Point defects in crystals that contain oxygen: density of states near the Fermi level, distance to the site's neighbours and change in volume per atom

The table lists density of states near the Fermi level, distance to the site's neighbours and change in volume per atom for 9 point defects in crystals that contain oxygen, calculated with r2SCAN in VASP.

```
crystal    crystal structure                      defect  DOS within 0.4 eV of the Fermi level (states/eV per atom)  mean distance to neighbours (Å)  change in volume (%)
CuO                 P4_2/mmc                     12.5% N                                                        0.5                            1.907                -0.745
Ba2YCu3O8             P4/mmm                     6.25% S                                                        0.5                            2.157                 5.073
IrO2                  rutile                    12.5% Se                                                        0.5                            2.010                 0.775
ZrTiNO                   R3m                      25% Nb                                                        0.4                            2.242                 1.791
VO2                   rutile                      25% Cr                                                        0.3                            1.947                -0.229
CaRhO3                  Cmcm                     5.56% N                                                        0.3                            1.803                 0.036
Li3Ti4O8                C2/m                    12.5% Hf                                                        0.3                            2.085                 2.268
CoPtO2                  R-3m                      25% Cu                                                        0.2                            1.970                 1.607
CdO                rock salt  Al-doped, cell of 32 atoms                                                        0.0                            2.001                -1.651
```

Distance to the site's neighbours is largest for ZrTiNO with 25% Nb, at 2.242 Å, and smallest for CaRhO3 with 5.56% N, at 1.803 Å. In most pairs of crystals, the one with the larger distance to the site's neighbours also has the larger change in volume per atom. An exception: Al-doped CdO has a larger distance to the site's neighbours than CaRhO3 with 5.56% N (2.001 Å, 1.803 Å), while its change in volume per atom of -1.651 % is smaller than the 0.036 % of CaRhO3 with 5.56% N.